Density, mean nearest-neighbour distance and band gap of crystals that contain sulfur

Each row gives the density, mean nearest-neighbour distance and band gap of one of 10 crystals that contain sulfur, as calculated with PBEsol in GPAW 26.7.0. With PBEsol, calculated band gaps tend to fall below measured values.

```
crystal	density (g/cm³)	mean nearest-neighbour distance (Å)	band gap (eV)
Zn3HgS4 (Cm)	5.3	2.346	1.2
Li2GaInS4 (I-42m)	3.2	2.350	2.0
Li2S (Pnma)	1.8	2.427	3.7
Al2In2Se3S3 (C2)	4.9	2.470	0.7
Sc2S3 (C2/m)	3.0	2.493	1.0
Na2Nb3TeS6 (P-62m)	4.4	2.520	0.0
Ca4As2S (P3m1)	2.3	2.730	0.0
Ge4TeSe2S (C2/m)	5.8	2.764	0.0
In2TeS (R-3m)	6.4	2.882	0.0
GeSnTeS (P4/mmm)	5.8	2.886	0.0
```

Mean nearest-neighbour distance ranges from 2.346 Å for Zn3HgS4 to 2.886 Å for GeSnTeS. As a rule, a larger mean nearest-neighbour distance goes with a smaller band gap, though not in every case. An exception: Li2S, with mean nearest-neighbour distance 2.427 Å, has a band gap of 3.7 eV, while Zn3HgS4, with mean nearest-neighbour distance 2.346 Å, has 1.2 eV. So Li2S has the larger mean nearest-neighbour distance, but its band gap is larger.